This table gives calculated values of the transverse speed of sound and minimum optical phonon frequency for 12 crystals of space group Imm2 that contain phosphorus. The calculations used PBEsol as implemented in GPAW.

| crystal | transverse speed of sound (km/s) | min. optical phonon at Γ (cm⁻¹) |
|---|---|---|
| Al3AsP2 | 3.92 | 105.7 |
| Al3SbAsP | 3.20 | 69.2 |
| In3Sb2P | 2.09 | 40.6 |
| CsTlP2S6 | 1.15 | 23.2 |
| TaNbP2 | 3.65 | 163.3 |
| Al3As2P | 3.55 | 91.8 |
| AlIn2As2P | 2.58 | 50.1 |
| Nb2AsP | 3.82 | 160.0 |
| In3SbAsP | 2.16 | 40.5 |
| Al5As4P | 3.43 | 74.3 |
| In3AsP2 | 2.46 | 56.2 |
| Al2InAsP2 | 3.22 | 77.6 |

Of the crystals in the table, Al3AsP2 has the highest transverse speed of sound at 3.92 km/s, and CsTlP2S6 has the lowest, at 1.15 km/s. Crystals with a higher transverse speed of sound tend to have a higher minimum optical phonon frequency as well. The trend does not hold everywhere. Compared with TaNbP2, Al3AsP2 has a higher transverse speed of sound (3.92 km/s against 3.65 km/s), but its minimum optical phonon frequency is lower (105.7 cm⁻¹ against 163.3 cm⁻¹). A mean transverse speed of sound of 3.15 km/s is found for the 9 crystals that contain arsenic, against 2.30 km/s for all other entries.